We calculated the band gap and volume per atom of 9 crystals that contain oxygen with PBEsol, using GPAW. The results are collected in the table. We did not compute the mean atomic mass. It was obtained from the chemical formula.

```
crystal,band gap (eV),volume per atom (Å³),mean atomic mass (u)
TiSiO4 (Imm2),3.97,21.2,23
Na8TiSiO8 (P1),3.24,13.5,22
Ca2ScTaO6 (Fm-3m),3.12,12.8,40
LaScO3 (cubic perovskite),2.76,13.0,46
LaYV2O8 (I-4),2.75,12.4,38
CuBiO2 (R-3m),0.45,17.1,76
ZnCoO2 (R-3m),0.00,9.4,39
SrGe2PbO6 (P4/mmm),0.00,11.2,54
NbRuW2O8 (Cmmm),0.00,11.0,57
```

The largest volume per atom in the table was found for TiSiO4, at 21.2 Å³. The smallest volume per atom was that of ZnCoO2, at 9.4 Å³. Crystals with a larger volume per atom mostly had a larger band gap as well, though not in every case. Comparing CuBiO2 with Ca2ScTaO6 gave an exception. CuBiO2 had a larger volume per atom, 17.1 Å³ against 12.8 Å³, and still a band gap that was smaller, 0.45 eV against 3.12 eV.